The work function and density of states near the Fermi level of 8 films with (0001) faces were obtained from PBEsol calculations performed with GPAW and are collected in the table. Structural relaxation had been performed with PBE before the calculations reported here.

| crystal | crystal structure | film | work function (eV) | DOS within 0.2 eV of the Fermi level (states/eV per atom) |
|---|---|---|---|---|
| Mg7Ag2Au3(0001) | – | 13 Å, Ag at the surface | 4.1 | 0.4 |
| Mg7In2Au3(0001) | – | 13 Å, In at the surface | 4.2 | 0.5 |
| Mg7Au3Hg2(0001) | – | 13 Å, Hg at the surface | 4.3 | 0.4 |
| Zn(0001) | hcp | 4.9 Å | 4.5 | 0.3 |
| Fe3CoPt(0001) | – | 8 Å, Pt at the surface | 5.0 | 0.9 |
| CoCu2(0001) | P-3m1 | 6.3 Å | 5.0 | 1.1 |
| Co(0001) | – | 12 Å, Co at the surface | 5.1 | 0.8 |
| Rh3Mo(0001) | P6_3/mmc | 8.7 Å | 5.2 | 1.3 |

Among the crystals listed, the work function is largest for Rh3Mo(0001), at 5.2 eV, and smallest for Mg7Ag2Au3(0001), at 4.1 eV. Where the work function is larger, the density of states near the Fermi level is mostly higher too. Not every pair fits. For Zn(0001) the work function is 4.5 eV and the density of states near the Fermi level is 0.3 states/eV per atom. For Mg7In2Au3(0001) they are 4.2 eV and 0.5 states/eV per atom. The density of states near the Fermi level of Zn(0001) is lower, although its work function is larger. For the 3 entries that contain gold, the work function averages 4.2 eV. The remaining entries average 5.0 eV.